For 10 point defects in crystals that contain manganese, the table gives outward shift of the neighbours and maximum shift of a host atom as calculated with SevenNet-l3i5 in SevenNet 0.13.0.

```
crystal     crystal structure                                                       defect  mean outward shift of neighbours (Å)  max. shift of a host atom (Å)
MnPdAs                  P-62m  Mn-on-As antisite (next to 6 Mn and 3 Pd), cell of 27 atoms                                 0.110                          0.699
MnCO3                    R-3c                                  C vacancy, cell of 39 atoms                                 0.380                          0.433
ScMnAsO                P4/nmm                                  O vacancy, cell of 31 atoms                                 0.338                          0.350
Ba2MnMoO6               Fm-3m                                 Ba vacancy, cell of 29 atoms                                 0.081                          0.304
Li2MgMn3O8               R-3m                          Mg-on-Mn antisite, cell of 56 atoms                                 0.130                          0.148
MnAl2FeRh4             P4/mmm                                 Rh vacancy, cell of 31 atoms                                -0.058                          0.109
MnGaCo2               Heusler                                 Co vacancy, cell of 31 atoms                                -0.051                          0.092
MgMnGe                 P4/nmm                                 Mg vacancy, cell of 23 atoms                                -0.027                          0.073
Mg3MnZn2O6               P3m1            Mg-on-Zn antisite (site 2 of 2), cell of 36 atoms                                -0.016                          0.028
Mn6FeCu                  Pm-3                          Fe-on-Cu antisite, cell of 32 atoms                                 0.010                          0.014
```

In most cases, the maximum shift of a host atom is larger where the outward shift of the neighbours is larger. Against the trend, the maximum shift of a host atom of the Fe-on-Cu antisite in Mn6FeCu (0.014 Å) is smaller than that of the Rh vacancy in MnAl2FeRh4 (0.109 Å), even though the outward shift of the neighbours of the Fe-on-Cu antisite in Mn6FeCu is larger, 0.010 Å against -0.058 Å.

A mean maximum shift of a host atom of 0.083 Å belongs to the 3 crystals that contain magnesium. For the remaining crystals it is 0.286 Å. Looking at the maximum shift of a host atom alone, the range runs from 0.014 Å for the Fe-on-Cu antisite in Mn6FeCu to 0.699 Å for the Mn-on-As antisite in MnPdAs.